Table of distance to the site's neighbours and change in volume per atom, calculated with r2SCAN in VASP, covering 15 point defects in crystals that contain silicon.

| crystal | crystal structure | defect | mean distance to neighbours (Å) | change in volume (%) |
|---|---|---|---|---|
| SiGe3 | P-6m2 | 12.5% Sb | 2.63 | 2.64 |
| Si2Ge3Sn2C | Pmm2 | 25% Ga | 2.15 | -3.52 |
| SiSn | R3m | 20% Sb | 2.61 | 1.55 |
| Si | R-3 | C-doped, cell of 32 atoms | 2.00 | -3.55 |
| Be2SiGeAs4 | I-4 | S-doped, cell of 32 atoms | 2.31 | -0.44 |
| ZrSiO4 | I4_1/amd | Lu-doped, cell of 48 atoms | 2.29 | 1.08 |
| Si5C3 | P-43m | Mn-doped, cell of 32 atoms | 2.23 | -0.55 |
| Hf3Si2 | P4/mbm | 8.33% Zr | 2.78 | 0.39 |
| Si2GeC | P-4m2 | 25% B | 2.01 | 1.62 |
| Pt3SiGe | Cmcm | Sb-doped, cell of 30 atoms | 2.67 | 1.80 |
| NiSi | P2_13 | 25% Cu | 2.45 | 3.89 |
| Mg2SiSnO6 | R3 | Ti-doped, cell of 40 atoms | 1.98 | -1.18 |
| Si5Ge2SnC4 | R3 | Sb-doped, cell of 24 atoms | 2.50 | 3.59 |
| SiGe | wurtzite | 12.5% As | 2.44 | 0.18 |
| SiGe5 | P3m1 | P-doped, cell of 36 atoms | 2.43 | 0.25 |

The largest change in volume per atom in the table is that of NiSi with 25% Cu (3.89 %), the smallest that of C-doped Si (-3.55 %). The change in volume per atom broadly follows the distance to the site's neighbours: a larger distance to the site's neighbours usually comes with a larger change in volume per atom. Compare Hf3Si2 with 8.33% Zr with NiSi with 25% Cu: Hf3Si2 with 8.33% Zr has the larger distance to the site's neighbours (2.78 Å against 2.45 Å) but the smaller change in volume per atom (0.39 % against 3.89 %). SiGe with 12.5% As and Si2GeC with 25% B likewise break the pattern. Although the distance to the site's neighbours of SiGe with 12.5% As is larger (2.44 Å against 2.01 Å), its change in volume per atom is smaller (0.18 % against 1.62 %). Similar distance to the site's neighbours, different change in volume per atom: C-doped Si has 2.00 Å and -3.55 %, Si2GeC with 25% B has 2.01 Å and 1.62 %.